**Table of maximum shift of a host atom, defect formation energy and outward shift of the neighbours: point defects in crystals that contain indium**

For 9 point defects in crystals that contain indium, maximum shift of a host atom, defect formation energy and outward shift of the neighbours were calculated with MACE-MPA-0, using MACE. The table gives the results.

\begin{tabular}{lrrrrr}
\hline
crystal & crystal structure & defect & max. shift of a host atom (Å) & defect formation energy (eV) & mean outward shift of neighbours (Å) \\
\hline
AlIn2N3 & Cmc2\_1 & N vacancy (next to 2 Al), cell of 23 atoms & 0.371 & 2.7 & 0.25 \\
Ga3In2N5 & R3m & In-on-Ga antisite (site 3 of 3), cell of 30 atoms & 0.172 & 1.0 & 0.16 \\
InTe & rock salt & In vacancy, cell of 31 atoms & 0.124 & 0.4 & 0.12 \\
LuGaIn2O6 & R3 & In-on-Ga antisite, cell of 40 atoms & 0.149 & 0.7 & 0.12 \\
InGaZnO4 & R3m & In-on-Zn antisite, cell of 28 atoms & 0.117 & 0.3 & 0.07 \\
ScInO3 & P6\_3/mmc & In-on-Sc antisite, cell of 30 atoms & 0.064 & 5.0 & 0.06 \\
MgAlInO4 & R3m & O vacancy (next to 3 Al), cell of 27 atoms & 0.083 & 6.9 & -0.08 \\
AlGa2InP4 & P-4m2 & Al-on-In antisite, cell of 32 atoms & 0.141 & -0.8 & -0.14 \\
GaInSbAs & Pm & In vacancy (site 3 of 3), cell of 23 atoms & 0.503 & 1.5 & -0.31 \\
\hline
\end{tabular}

The O vacancy in MgAlInO4 has the highest defect formation energy in the table, 6.9 eV. The Al-on-In antisite in AlGa2InP4 has the lowest, -0.8 eV. In this table, maximum shift of a host atom and defect formation energy show no clear relation.

For these energies, the defects carry no charge and atoms are exchanged with the pure elements.